### Band gap and effective hole mass of crystals of space group Cm

For 9 crystals of space group Cm, the table gives the band gap and effective hole mass as calculated with LDA in GPAW with local orbitals. The crystal structures were relaxed beforehand with rev-vdW-DF2, a different method from the one used for these values. Mean atomic masses come straight from the formula, not from the calculations.

```
crystal        band gap (eV)  hole mass (mₑ)  mean atomic mass (u)
ICl3F12                  1.4           3.549                  28.8
I3ClF12                  1.2           1.724                  40.3
Ge4Te2SeS                0.4           0.315                  82.1
BiSbSe2S                 0.4           0.495                 104.1
Bi2Sb2TeSe3S2            0.5           0.859                 109.0
BiSbTeSeS                0.4           0.285                 113.9
WMoTe2Se2                0.8           1.450                 115.5
Bi2Sb2Te3SeS2            0.5           0.329                 118.7
BiSbTe2S                 0.5           0.298                 123.6
```

In most cases, a crystal with a larger effective hole mass also has a larger band gap. Compare BiSbSe2S with BiSbTe2S. The effective hole mass of BiSbSe2S is larger (0.495 mₑ against 0.298 mₑ), while its band gap is smaller (0.4 eV against 0.5 eV). The effective hole mass ranges from 0.285 mₑ for BiSbTeSeS to 3.549 mₑ for ICl3F12.

Calculations of this kind do not show whether all of these crystals can be made, and some of them exist only on paper.